**Films with (110) faces: work function, surface energy, mean nearest-neighbour distance and density of states near the Fermi level**

The table lists 9 films with (110) faces with their work function, surface energy, mean nearest-neighbour distance and density of states near the Fermi level. Every value comes from my PBEsol calculations in GPAW 26.7.0.

| crystal | crystal structure | film | work function (eV) | surface energy (J/m²) | mean nearest-neighbour distance (Å) | DOS within 0.2 eV of the Fermi level (states/eV per atom) |
|---|---|---|---|---|---|---|
| Ni2SiGe(110) | Pmm2 | 9.0 Å | 4.8 | 0.97 | 2.3225 | 0.271 |
| WMo(110) | CsCl type | 17.8 Å | 4.7 | 3.35 | 2.6823 | 0.649 |
| Ga2Pt(110) | antifluorite | 8.4 Å | 4.6 | 1.17 | 2.5291 | 0.375 |
| NbMo(110) | CsCl type | 13.6 Å | 4.6 | 2.87 | 2.7208 | 0.800 |
| TiNbSi2Ge2(110) | F222 | 8.5 Å | 4.2 | 2.31 | 2.5411 | 0.601 |
| ScInCu2(110) | Heusler | 8.9 Å | 4.1 | 1.52 | 2.7015 | 0.577 |
| ZrTiSi4(110) | F222 | 6.4 Å | 4.0 | 2.25 | 2.4990 | 0.558 |
| HfCo(110) | CsCl type | 11.0 Å | 4.0 | 1.88 | 2.6128 | 0.775 |
| Hf(110) | fcc | 9.4 Å | 3.4 | 1.93 | 2.9961 | 1.302 |

Hf(110) comes out on top in mean nearest-neighbour distance at 2.9961 Å, while Ni2SiGe(110) sits at the bottom with 2.3225 Å. As far as I can see, mean nearest-neighbour distance and density of states near the Fermi level tend to rise together here. ScInCu2(110) and HfCo(110) don't fit the trend. Although ScInCu2(110) has the larger mean nearest-neighbour distance (2.7015 Å versus 2.6128 Å), its density of states near the Fermi level is lower: 0.577 states/eV per atom against 0.775 states/eV per atom.